Crystals that contain tungsten and their density and volume per atom

Each row is one of 15 crystals that contain tungsten. The columns give the density and volume per atom. These were calculated in VASP with PBE.

```
crystal           density (g/cm³)  volume per atom (Å³)
ZrWN2 (Imm2)               11.171                 11.26
W5Mo2 (Fmmm)               16.404                 16.07
WGeO5 (Pmma)                7.166                 11.14
CrWO2 (P-6)                10.056                 11.06
WTeS6 (R-3)                 4.807                 21.76
TiW3Si8 (Immm)              8.280                 13.77
HfTi2WSi4 (Pm)              7.761                 15.26
WN (wurtzite)              13.866                 11.85
TiNbW2O8 (Pmmm)             7.731                 11.39
ZrW2N3 (C2/m)              12.758                 10.87
TiW5N6 (P-31m)             14.353                 10.13
IrWO4 (Cmmm)               10.743                 11.34
TiV2W3N6 (Imm2)            11.245                  9.66
Ti2AlW2C3 (P3m1)            9.090                 12.02
NbW3 (P2/m)                16.184                 16.53
```

The density and the volume per atom show no clear relation in this table. Density is the mean atomic mass divided by the volume per atom. With mass in u and volume in Å³, multiply by 1.6605 to get g/cm³. The largest value of the density is 16.404 g/cm³, for W5Mo2. The smallest is 4.807 g/cm³, for WTeS6.